Crystals of space group P3m1 that contain sulfur and their calculated effective hole mass and band gap

For 12 crystals of space group P3m1 that contain sulfur, the effective hole mass and band gap were obtained from PBEsol calculations carried out in GPAW, and the results are compiled below. The mean atomic mass column is determined by the formula of each crystal, not by the calculations.

```
crystal,hole mass (mₑ),band gap (eV),mean atomic mass (u)
Mg5Cd3S8,0.561,1.707,44.70
CaZn3S4,0.633,1.895,45.56
Mg6TeSe4S,0.477,1.331,51.78
Zn6Cd2SeS7,0.505,1.266,57.53
Zn2CdSeS2,0.297,0.636,64.38
Zn6Te2SeS3,0.287,0.325,68.55
ZnCd3SeS3,0.314,0.662,72.22
Mg3Cd4HgSe4S4,0.360,1.168,72.95
MgHg2PbS4,0.264,0.504,95.12
Cd2PbSeS2,0.598,1.123,95.85
CdPbTeS,0.391,0.603,119.82
Pb6Te2SeS3,0.293,0.747,139.46
```

As a general tendency, crystals whose effective hole mass is larger also have a larger band gap. An exception is provided by Cd2PbSeS2 and Mg6TeSe4S: Cd2PbSeS2 has the larger effective hole mass (0.598 mₑ against 0.477 mₑ), yet its band gap is smaller (1.123 eV against 1.331 eV). Another deviation is observed for CdPbTeS relative to Pb6Te2SeS3. The effective hole mass of CdPbTeS is larger, at 0.391 mₑ compared with 0.293 mₑ, whereas its band gap is smaller, at 0.603 eV compared with 0.747 eV. The band gaps range from 0.325 eV for Zn6Te2SeS3 to 1.895 eV for CaZn3S4.

Smaller band gaps than measured are usually obtained with PBEsol.